All values in this table were calculated with PET-OMAD-S, using UPET 0.3.1. It covers the minimum optical phonon frequency and longitudinal speed of sound of 14 crystals of three elements.

```
crystal	min. optical phonon at Γ (cm⁻¹)	longitudinal speed of sound (km/s)
ScInO3 (P6_3/mmc)	70	6.68
In3Ag12Au (Pmmm)	34	3.61
TiMo5N6 (C2/m)	149	8.31
Ga4SbAs3 (P-43m)	68	4.47
Al2AsP (Cm)	71	6.44
VCu3S4 (I-42m)	68	5.18
Al5Sb3As2 (Imm2)	57	4.91
CaZn2P2 (P-3m1)	90	5.60
In2Pt8Sb (P4/mmm)	50	3.96
Sc4AlN5 (C2/m)	193	9.81
In2Pt8P (P4/mmm)	44	4.08
KBC7 (Amm2)	63	9.92
ZrTaC2 (R-3m)	150	6.70
AlInAs2 (R3m)	48	4.54
```

In most cases, the crystals with the higher longitudinal speed of sound also showed the higher minimum optical phonon frequency. KBC7 and CaZn2P2 went against this trend. KBC7 had the higher longitudinal speed of sound of the two (9.92 km/s against 5.60 km/s), yet its minimum optical phonon frequency was lower: 63 cm⁻¹ against 90 cm⁻¹.

Of the entries, 5 contain indium. Their mean longitudinal speed of sound was 4.57 km/s, against 6.82 km/s for the others. The highest longitudinal speed of sound in the table belonged to KBC7, at 9.92 km/s, and the lowest to In3Ag12Au, at 3.61 km/s. Similar longitudinal speed of sound did not mean similar minimum optical phonon frequency here: ScInO3 and ZrTaC2 had 6.68 km/s and 6.70 km/s, but 70 cm⁻¹ and 150 cm⁻¹.